The table lists 10 crystals of four elements. For each, the formation energy and volume per atom come from PBEsol calculations run in VASP.

```
crystal,structure,formation energy (eV/atom),volume per atom (Å³)
Ca6As2I3Br3,P-4m2,-1.7279,31.01
GaIn2Ag12Sn,I4/mmm,-0.0371,17.51
Sc2Ga2InN5,Immm,-0.8104,10.88
InCuW2O8,P2,-1.8623,11.56
TiNbW2C4,Pmm2,-0.1797,10.62
NiAu2PdSi4,Pm,-0.2401,14.93
LaScGaN3,I4mm,-1.0469,13.36
NaLiMn3Te4,Cm,-0.2184,27.67
RbLi2CuS2,P-6m2,-0.3333,19.48
Mg2CdC3N6,C2/m,-0.4462,11.55
```

The formation energy ranges from −1.8623 eV/atom for InCuW2O8 to −0.0371 eV/atom for GaIn2Ag12Sn. I see no clear link between the formation energy and the volume per atom here. Whether each of these crystals can actually be made is not something these calculations show. Some are known only on paper.